For 15 silicon-doped crystals, the maximum gap near the Fermi level and maximum atomic spin moment listed here were calculated with HSE06, using VASP 6.6.1. All structures had first been relaxed with r2SCAN.

| crystal | crystal structure | defect | max. gap near the Fermi level (eV) | max. spin moment of an atom (μB) |
|---|---|---|---|---|
| Na3P | P6_3/mmc | Si-doped, cell of 24 atoms | 0.4 | 0.19 |
| Mg3BN3 | P4/mmm | Si-doped, cell of 56 atoms | 0.6 | 0.10 |
| PtS | P4_2/mmc | Si-doped, cell of 32 atoms | 0.6 | 0.18 |
| Al5SbAs2P2 | Imm2 | Si-doped, cell of 30 atoms | 1.2 | 0.14 |
| SrO | rock salt | Si-doped, cell of 32 atoms | 1.2 | 0.51 |
| WO3 | P4/nmm | Si-doped, cell of 32 atoms | 1.4 | 1.19 |
| BeS | zinc blende | Si-doped, cell of 54 atoms | 1.5 | 0.43 |
| ZnS | zinc blende | Si-doped, cell of 32 atoms | 1.6 | 0.39 |
| P | – | Si-doped, sheet, cell of 32 atoms | 1.6 | 0.22 |
| Al5GaN6 | P31m | Si-doped, cell of 36 atoms | 2.1 | 0.23 |
| MgSnP2S6 | – | Si-doped, sheet, cell of 30 atoms | 2.1 | 0.06 |
| SrTiO3 | cubic perovskite | Si-doped, cell of 40 atoms | 3.3 | 0.49 |
| LiZnPS4 | I-4 | Si-doped, cell of 35 atoms | 3.7 | 0.13 |
| LiNbO3 | R3c | Si-doped, cell of 40 atoms | 3.7 | 0.42 |
| AlN | rock salt | Si-doped, cell of 54 atoms | 4.2 | 0.33 |

Judging from this table, the maximum gap near the Fermi level says little about the maximum atomic spin moment. The 4 crystals that contain oxygen have a mean maximum atomic spin moment of 0.65 μB, the others one of 0.22 μB. Across the table, the maximum atomic spin moment is largest for Si-doped WO3 (1.19 μB) and smallest for Si-doped MgSnP2S6 (0.06 μB).